### Crystals with the rock-salt structure: longitudinal speed of sound and volume per atom

Listed below are 8 crystals with the rock-salt structure together with their longitudinal speed of sound and volume per atom. The values come from MACE-MPA-0 calculations performed in MACE.

```
crystal  longitudinal speed of sound (km/s)  volume per atom (Å³)
GeTe                                   3.88                27.120
VC                                    10.28                 8.984
ScP                                    7.71                18.744
BaS                                    4.33                33.752
TiO                                    7.54                 9.661
YP                                     6.35                22.778
GaTe                                   3.56                25.951
LaP                                    5.09                27.782
```

A higher longitudinal speed of sound usually goes with a smaller volume per atom in this table. A case that does not fit is the comparison of BaS (longitudinal speed of sound 4.33 km/s, volume per atom 33.752 Å³) with GaTe (longitudinal speed of sound 3.56 km/s, volume per atom 25.951 Å³), where the higher longitudinal speed of sound is accompanied by a larger volume per atom.

Of all entries, BaS shows the largest volume per atom (33.752 Å³). At the other end stands VC, with 8.984 Å³. Replacing one element by the next one down its group raises the volume per atom at each step: ScP 18.744 Å³, YP 22.778 Å³, LaP 27.782 Å³.